In this table you will find 15 crystals that contain nitrogen. I computed their volume per atom and density with PBEsol, running VASP 6.6.1.

| crystal | structure | volume per atom (Å³) | density (g/cm³) |
|---|---|---|---|
| ScAlN2 | R3m | 12.354 | 3.36 |
| SrBe2N2 | I4/mcm | 11.694 | 3.80 |
| Al4Ga2As3N3 | P3m1 | 16.182 | 4.40 |
| YSc2AlN4 | Fmmm | 11.435 | 4.75 |
| Ti8CN3 | C222 | 12.515 | 4.83 |
| MgGe2SnN4 | Cm | 13.323 | 5.36 |
| YN | P4/nmm | 14.985 | 5.70 |
| CaCd2N2 | I4/mmm | 16.037 | 6.07 |
| Zr2CN | P-6m2 | 12.299 | 7.04 |
| Si2GePb3N8 | Pm | 14.084 | 7.26 |
| Ti2TaNbV2N6 | C2 | 9.482 | 8.11 |
| Zr4HfC2N3 | I4/mmm | 12.084 | 8.37 |
| Zr2TaC2N | I4/mmm | 11.877 | 9.35 |
| GaW3N | Pm-3m | 13.621 | 15.49 |
| WN | rock salt | 10.055 | 16.34 |

In this set, the volume per atom and the density appear to vary independently of each other. In these notes the density is always mean atomic mass divided by volume per atom, in u over Å³, times 1.6605 for g/cm³.